## Table of density and mean nearest-neighbour distance for crystals of space group C2/m

Below are 8 crystals of space group C2/m. Their density and mean nearest-neighbour distance come from calculations with PET-OMat-S+D3(BJ) in UPET. The mean atomic mass is fixed by the formula. The calculations do not change it.

```
crystal,density (g/cm³),mean atomic mass (u),mean nearest-neighbour distance (Å)
Al2O3,3.58,20.4,1.793
Ga2AsP,4.67,61.3,2.359
ScAl2Ga2N5,5.46,30.8,2.045
Ga2O3,5.77,37.5,1.880
Sb4Te4SeS,6.24,110.8,2.949
In2O3,6.82,55.5,2.101
Bi6Te7Se2,7.79,153.7,2.995
In2CuAuO4,7.97,69.3,2.005
```

Of all the crystals, Bi6Te7Se2 has the largest mean nearest-neighbour distance (2.995 Å). Al2O3 has the smallest mean nearest-neighbour distance (1.793 Å). Crystals with a larger mean nearest-neighbour distance mostly have a higher mean atomic mass as well. This is a trend, not a strict rule. In2O3 and In2CuAuO4 go against this trend. The mean nearest-neighbour distance of In2O3 is larger (2.101 Å against 2.005 Å). But its mean atomic mass is lower (55.5 u against 69.3 u). We can follow one element down its group: Al2O3 1.793 Å, Ga2O3 1.880 Å, In2O3 2.101 Å. The mean nearest-neighbour distance grows from each crystal to the next.

These results say nothing about whether the crystals can be made. Some of them exist only on paper.